# Band gaps of crystals of three elements

Below are 15 crystals of three elements. Their band gaps come from calculations with SOGGA11-X in VASP. The crystal structures were relaxed with r2SCAN before these calculations. The mean atomic mass follows from the formula alone. It is not a result of the calculations.

| crystal | structure | band gap (eV) | mean atomic mass (u) |
|---|---|---|---|
| KNbO3 | Amm2 | 5.5 | 36.00 |
| BaPdTe | I4_1md | 2.5 | 123.78 |
| HfSnS4 | I-4 | 4.4 | 70.91 |
| ZrSnS4 | I-4 | 4.3 | 56.36 |
| Ga2BiSb | P-4m2 | 0.4 | 117.55 |
| SrPdTe | I4_1md | 2.3 | 107.21 |
| Ga4SbP3 | P-43m | 2.7 | 61.70 |
| SrZn2N2 | P-3m1 | 3.4 | 49.28 |
| Ga4BiP3 | P-43m | 2.2 | 72.60 |
| TiSnS4 | I-4 | 3.8 | 49.14 |
| KTaO3 | cubic perovskite | 5.6 | 53.61 |
| Ga4AsP3 | P-43m | 3.7 | 55.84 |
| SrZn2As2 | P-3m1 | 2.7 | 73.64 |
| YAgO2 | P6_3/mmc | 5.9 | 57.19 |
| SrZn2P2 | P-3m1 | 3.1 | 56.07 |

- YAgO2 has the largest band gap in the table, at 5.9 eV. Ga2BiSb has the smallest band gap, at 0.4 eV.
- In most cases, a higher mean atomic mass goes with a smaller band gap. There may be exceptions.
- YAgO2 and SrZn2N2 go against this trend. The mean atomic mass of YAgO2 is higher (57.19 u against 49.28 u). But its band gap is larger (5.9 eV against 3.4 eV).
- YAgO2 and SrZn2P2 have almost the same mean atomic mass, 57.19 u and 56.07 u. But their band gap is clearly different: 5.9 eV for YAgO2 and 3.1 eV for SrZn2P2.
- In the series SrZn2N2 3.4 eV, SrZn2P2 3.1 eV, SrZn2As2 2.7 eV, one element moves down its group. The band gap goes down every time.
- 3 crystals in the table contain oxygen. Their mean band gap is 5.7 eV. The other crystals have a mean band gap of 3.0 eV.